Films that contain vanadium: minimum direct gap and mean nearest-neighbour distance

The table lists minimum direct gap and mean nearest-neighbour distance for 8 films that contain vanadium. All values were calculated with PBEsol in GPAW.

<table>
<tr><th>crystal</th><th>crystal structure</th><th>film</th><th>minimum direct gap (eV)</th><th>mean nearest-neighbour distance (Å)</th></tr>
<tr><td>VSbTe4(100)</td><td>Pmn2_1</td><td>3.6 Å</td><td>0.6</td><td>2.53</td></tr>
<tr><td>KVSe2(001)</td><td>C2/c</td><td>5.2 Å</td><td>0.2</td><td>2.53</td></tr>
<tr><td>YVPb2O6(010)</td><td>Amm2</td><td>12.4 Å</td><td>2.1</td><td>1.97</td></tr>
<tr><td>VAlC2(11-20)</td><td>R3m</td><td>8.1 Å</td><td>0.7</td><td>1.87</td></tr>
<tr><td>VGaC2(11-20)</td><td>P6_3mc</td><td>4.9 Å</td><td>0.5</td><td>1.86</td></tr>
<tr><td>BiVO4(001)</td><td>I4_1/a</td><td>8.7 Å</td><td>1.9</td><td>1.83</td></tr>
<tr><td>LuVO4(001)</td><td>I4_1/a</td><td>8.2 Å</td><td>2.5</td><td>1.81</td></tr>
<tr><td>TaVO5(010)</td><td>P2_1/m</td><td>5.6 Å</td><td>2.2</td><td>1.77</td></tr>
</table>

Sorting by mean nearest-neighbour distance roughly reverses the order by minimum direct gap. The crystals with a larger mean nearest-neighbour distance mostly show a smaller minimum direct gap. Compare YVPb2O6(010) with VGaC2(11-20). The mean nearest-neighbour distance of YVPb2O6(010) is larger, at 1.97 Å against 1.86 Å. The minimum direct gap of YVPb2O6(010) is larger, at 2.1 eV against 0.5 eV. This breaks the trend. VGaC2(11-20) and BiVO4(001) match closely in mean nearest-neighbour distance (1.86 Å, 1.83 Å). They part clearly in minimum direct gap (0.5 eV, 1.9 eV).